Calculated with revPBE in Elk 10.4.9, the band gaps of 9 crystals that contain potassium are collected in the table below. All geometries come from an earlier relaxation with PBEsol. No calculation is behind the mean atomic mass. It is fixed by the formula.

```
crystal           structure  mean atomic mass (u)  band gap (eV)
K2Se           antifluorite                    52          2.453
K2CrF6                Fm-3m                    27          0.000
RbKCrF6               F-43m                    32          0.000
K2S            antifluorite                    37          2.714
KTaO3      cubic perovskite                    54          2.255
KEuPt2As2             P-3m1                   122          0.000
KCaHfNbO6             F-43m                    45          2.583
K2Te           antifluorite                    69          2.498
KBiS2                  R-3m                    78          1.567
```

Band gap and mean atomic mass do not appear to be related in any clear way here.

For band gaps, revPBE usually underestimates the measured values. These results say nothing about whether each crystal can be made. Several of the candidates exist only on paper.